### Crystals of space group Pm-3m that contain nickel compared by formation energy, maximum atomic spin moment and volume per atom

None of the values below were measured. The formation energy, maximum atomic spin moment and volume per atom of these 19 crystals of space group Pm-3m that contain nickel were calculated with PBE in VASP.

| crystal | formation energy (eV/atom) | max. spin moment of an atom (μB) | volume per atom (Å³) |
|---|---|---|---|
| CoNi3Cu8 | 0.49 | 1.63 | 13.9 |
| V8CoNi3 | 0.43 | 0.39 | 14.5 |
| CoNi3Pt8 | 0.21 | 2.05 | 16.0 |
| Mn8Fe7Ni | 0.12 | 2.17 | 11.3 |
| VNi3N | 0.10 | 2.02 | 10.9 |
| Ni4N | 0.09 | 0.68 | 10.4 |
| Fe14CoNi | -0.01 | 2.51 | 11.5 |
| MnInNi2 | -0.08 | 3.48 | 14.0 |
| LiNi3C | -0.09 | 0.19 | 10.6 |
| LuCd3Ni | -0.16 | 0.00 | 20.2 |
| Cr3Ga4Ni9 | -0.17 | 2.75 | 12.0 |
| MgMn3Ni8Sn4 | -0.20 | 3.54 | 14.1 |
| Nb3Ga4Co8Ni | -0.24 | 0.94 | 12.8 |
| Mg3MnNi8Sn4 | -0.26 | 3.51 | 14.5 |
| Fe8Ni3Si5 | -0.28 | 0.71 | 10.7 |
| Fe3Ni8Si5 | -0.31 | 2.67 | 11.2 |
| LaIn3Ni | -0.33 | 0.00 | 23.2 |
| Sc3Ga4Ni9 | -0.49 | 0.00 | 13.2 |
| FeNi3O4 | -0.61 | 3.82 | 9.6 |

In this table, volume per atom and maximum atomic spin moment show no clear relation to each other.